Calculated gap between filled and empty levels and outward shift of the neighbours of point defects in crystals that contain gallium

Below are the gap between filled and empty levels and outward shift of the neighbours of 6 point defects in crystals that contain gallium. They were calculated with r2SCAN. The program was VASP.

```
crystal     crystal structure                                             defect  gap between filled and empty levels (eV)  mean outward shift of neighbours (Å)
Ga5SbAsP3                 R3m         Ga vacancy (site 5 of 5), cell of 29 atoms                                      0.00                                -0.515
GaSb              zinc blende                Ga-on-Sb antisite, cell of 32 atoms                                      0.00                                -0.203
Ga2AsP                  P-4m2                       As vacancy, cell of 31 atoms                                      0.00                                -0.166
Ga5SbAs2P2                R3m  Sb-on-As antisite (site 1 of 2), cell of 30 atoms                                      0.14                                 0.131
Al2GaAs3                 P3m1  As-on-Al antisite (site 2 of 2), cell of 24 atoms                                      0.06                                 0.138
Al2GaInN4                 I-4                In-on-Ga antisite, cell of 32 atoms                                      2.48                                 0.142
```

As a rule, a larger gap between filled and empty levels goes with a larger outward shift of the neighbours in this table. The Sb-on-As antisite in Ga5SbAs2P2 and the As-on-Al antisite in Al2GaAs3 go against this tendency. The gap between filled and empty levels of the Sb-on-As antisite in Ga5SbAs2P2 is larger, at 0.14 eV against 0.06 eV. Yet its outward shift of the neighbours is smaller, at 0.131 Å against 0.138 Å.